# Calculated mean nearest-neighbour distance, density and band gap of crystals of 5 elements

For 9 crystals of 5 elements we compute the mean nearest-neighbour distance, density and band gap with SCAN, using GPAW, and collect the results in the table below. The column of mean atomic masses follows from the formulas and owes nothing to the calculations.

```
crystal       structure  mean nearest-neighbour distance (Å)  mean atomic mass (u)  density (g/cm³)  band gap (eV)
CsKGeH6O6            R3                                1.274                 23.11              3.5            4.6
CsKSnH6O6            R3                                1.294                 26.18              3.7            4.3
CsKHfH6O6            R3                                1.298                 30.17              4.3            5.5
CsKPbH6O6            R3                                1.308                 32.08              4.4            2.7
Be2SiGeAs2P2         P1                                2.222                 41.32              3.8            0.9
Mg5Zn3TeSeS6         Cm                                2.405                 44.79              3.2            1.9
HfSiGePbO8          P-1                                1.870                 51.20              7.9            1.8
CsRbCaZnBr6       F-43m                                2.886                 80.33              4.1            3.3
AlCdCuHgSe4         I-4                                2.469                 89.93              6.0            0.4
```

The mean atomic mass and the mean nearest-neighbour distance largely move together: where the mean atomic mass is higher, the mean nearest-neighbour distance is usually larger too. Compare HfSiGePbO8 with Be2SiGeAs2P2. The mean atomic mass of HfSiGePbO8 is higher (51.20 u against 41.32 u), while its mean nearest-neighbour distance is smaller (1.870 Å against 2.222 Å). For the mean nearest-neighbour distance, CsRbCaZnBr6 marks the upper end of the table at 2.886 Å, and CsKGeH6O6 marks the lower end at 1.274 Å.